Work function and density of states near the Fermi level of films that contain silicon

Listed below are 9 films that contain silicon with their work function and density of states near the Fermi level, all calculated with PBE using GPAW 26.7.0. The geometries used here come from an earlier relaxation with PBEsol.

<table>
<tr><th>crystal</th><th>crystal structure</th><th>film</th><th>work function (eV)</th><th>DOS within 0.2 eV of the Fermi level (states/eV per atom)</th></tr>
<tr><td>AlCo2Si2(11-20)</td><td>P-3m1</td><td>3.9 Å</td><td>4.601</td><td>0.66</td></tr>
<tr><td>CaYSi2(001)</td><td>–</td><td>8 Å, Y at the surface</td><td>3.263</td><td>0.46</td></tr>
<tr><td>CaSi(001)</td><td>–</td><td>8 Å, Ca at the surface</td><td>3.391</td><td>0.47</td></tr>
<tr><td>Pd2SiGe(100)</td><td>P2_1</td><td>4.9 Å</td><td>4.531</td><td>0.24</td></tr>
<tr><td>PdPtSiGe(100)</td><td>Pmn2_1</td><td>3.6 Å</td><td>4.744</td><td>0.57</td></tr>
<tr><td>NbSiC2(11-20)</td><td>R3m</td><td>8.0 Å</td><td>3.962</td><td>0.28</td></tr>
<tr><td>TiSi(100)</td><td>Cmmm</td><td>9.0 Å</td><td>3.833</td><td>0.76</td></tr>
<tr><td>TiMoSi2(100)</td><td>Pmn2_1</td><td>5.9 Å</td><td>4.426</td><td>0.76</td></tr>
<tr><td>HfTaSi2(11-20)</td><td>R-3m</td><td>5.5 Å</td><td>4.360</td><td>0.66</td></tr>
</table>

The work function and the density of states near the Fermi level appear unrelated across these crystals.